## Computed electron affinity, minimum direct gap and ionisation energy across films that contain antimony

For 17 films that contain antimony, we calculated the electron affinity, minimum direct gap and ionisation energy using HSE06 as implemented in VASP, and the results are collected here. The crystal structures were relaxed beforehand with PBE.

```
crystal            crystal structure    film  electron affinity (eV)  minimum direct gap (eV)  ionisation energy (eV)
AlGa2SbP2(11-20)                P3m1   8.1 Å                     3.9                    1.945                     5.5
AlIn2SbAs2(11-20)               P3m1   6.6 Å                     4.4                    1.126                     5.4
AlInBiSb(11-20)                  R3m   9.2 Å                     3.7                    1.246                     4.8
Ga2BiSb(110)                   I-42d   6.7 Å                     4.2                    0.595                     4.6
InAlSb2(11-20)                  P3m1   9.1 Å                     3.7                    1.902                     5.3
Al2SbAs(11-20)                   R3m  12.7 Å                     4.0                    1.884                     5.4
GaInSbAs(11-20)                 P3m1   4.4 Å                     3.4                    2.199                     5.6
GeSnSb2Te5(010)                   Cm   6.2 Å                     3.8                    1.133                     4.8
GaIn2Sb3(010)                   Imm2   6.9 Å                     4.2                    0.983                     4.9
Sb2Te2Se(010)                     Pm  10.5 Å                     4.6                    0.579                     5.1
Ga2InSbAs2(11-20)               P3m1   4.3 Å                     3.5                    2.186                     5.5
AlGa2SbAs2(11-20)               P3m1  10.4 Å                     4.0                    1.577                     5.3
Ga3SbAsP(11-20)                 P3m1   8.2 Å                     3.7                    1.802                     5.3
Ge2Sb2Te5(010)                    Cm  12.2 Å                     4.1                    0.822                     4.8
Al4SbAsP2(010)                    Cm  10.1 Å                     4.3                    1.559                     5.7
AlGaSbAs(11-20)                 P3m1   6.3 Å                     4.3                    1.580                     5.5
GaIn2SbP2(11-20)                P3m1   6.4 Å                     4.3                    1.071                     5.4
```

Crystals with a larger electron affinity tend to have a smaller minimum direct gap. For Al2SbAs(11-20) and AlInBiSb(11-20) the pattern is reversed: Al2SbAs(11-20) leads in electron affinity (4.0 eV against 3.7 eV), yet its minimum direct gap is larger (1.884 eV against 1.246 eV).

We see the same departure for AlIn2SbAs2(11-20) compared with Ga2BiSb(110). The electron affinity is larger for AlIn2SbAs2(11-20) (4.4 eV against 4.2 eV), yet the minimum direct gap is larger for AlIn2SbAs2(11-20) (1.126 eV against 0.595 eV). The minimum direct gap ranges from 0.579 eV for Sb2Te2Se(010) to 2.199 eV for GaInSbAs(11-20).